## Crystals that contain tantalum: computed minimum optical phonon frequency, bulk modulus and elastic constant C33

Here are the calculated minimum optical phonon frequency, bulk modulus and elastic constant C33 for 13 crystals that contain tantalum, obtained with SevenNet-l3i5 in SevenNet.

| crystal | min. optical phonon at Γ (cm⁻¹) | bulk modulus (GPa) | C33 (GPa) |
|---|---|---|---|
| TaNbAg2O6 (R-3) | −126.54 | 167.44 | 237.91 |
| Ba2ScTaO6 (P4/mmm) | −122.26 | 140.67 | 220.07 |
| Na3Ta2NbO9 (P-3m1) | −107.52 | 188.42 | 278.84 |
| Li2TaNbSe6 (R-3) | −60.73 | 47.79 | 92.23 |
| Ti2Ta5SiC6 (R3m) | 49.67 | 242.00 | 357.94 |
| TaCo2Ir (P4/mmm) | 55.90 | 239.28 | 272.52 |
| BaSrTa2O6 (P4/mmm) | 60.79 | 182.01 | 345.50 |
| LaTi2TaO8 (I-4m2) | 77.48 | 154.78 | 331.36 |
| Ba2TaSnO6 (P4/mmm) | 78.12 | 102.26 | 174.08 |
| Hf3Ta3C2N (P3) | 79.88 | 195.49 | 288.55 |
| HfTaSiC (R3m) | 100.18 | 172.13 | 270.06 |
| ScTaO4 (I-4m2) | 108.51 | 173.35 | 194.69 |
| Ta2BP (R-3m) | 114.45 | 192.76 | 234.04 |

Ti2Ta5SiC6 has the highest bulk modulus in the table (242.00 GPa). The lowest bulk modulus belongs to Li2TaNbSe6 (47.79 GPa). There is a tendency for the elastic constant C33 to be higher in crystals whose bulk modulus is higher. Not every pair follows the tendency. Ta2BP has a higher bulk modulus than LaTi2TaO8 (192.76 GPa against 154.78 GPa), yet its elastic constant C33 of 234.04 GPa is lower than the 331.36 GPa of LaTi2TaO8. Split the table by whether the crystals contain niobium: the 3 that do average 134.55 GPa in bulk modulus, the others 179.47 GPa. A negative entry among the phonon frequencies is how the table marks an imaginary frequency, and it means the structure is not stable as given.